**Crystals of space group P4/mmm: calculated degrees of spin polarisation near the Fermi level**

Here we look at 11 crystals of space group P4/mmm. Their degrees of spin polarisation near the Fermi level, as listed below, are results of calculations with revPBE, performed in GPAW 26.7.0. It should be mentioned that the crystal structures were taken from an earlier relaxation with PBEsol. The mean atomic mass is included for comparison. It is fixed by the formula and is not a computed result.

```
crystal    degree of spin polarisation (%)  mean atomic mass (u)
CoPt                                 62.36                   127
NiPt                                 49.13                   127
MnPt                                 12.22                   125
FePd3                                40.87                    94
FePd                                 57.25                    81
MnPd                                 38.11                    81
HfVCN                                10.33                    64
FeCo3                                60.36                    58
BaFe2PbO6                            16.63                    55
Ni2SeO                               18.90                    53
Sr2VSbO6                             78.82                    44
```

- For the crystals listed, mean atomic mass and degree of spin polarisation near the Fermi level appear to be unrelated.
- Among these crystals, the degree of spin polarisation near the Fermi level is highest for Sr2VSbO6 and lowest for HfVCN, with values of 78.82 % and 10.33 % respectively.
- The crystals NiPt and MnPt agree closely in mean atomic mass (127 u against 125 u) but differ markedly in degree of spin polarisation near the Fermi level (49.13 % against 12.22 %).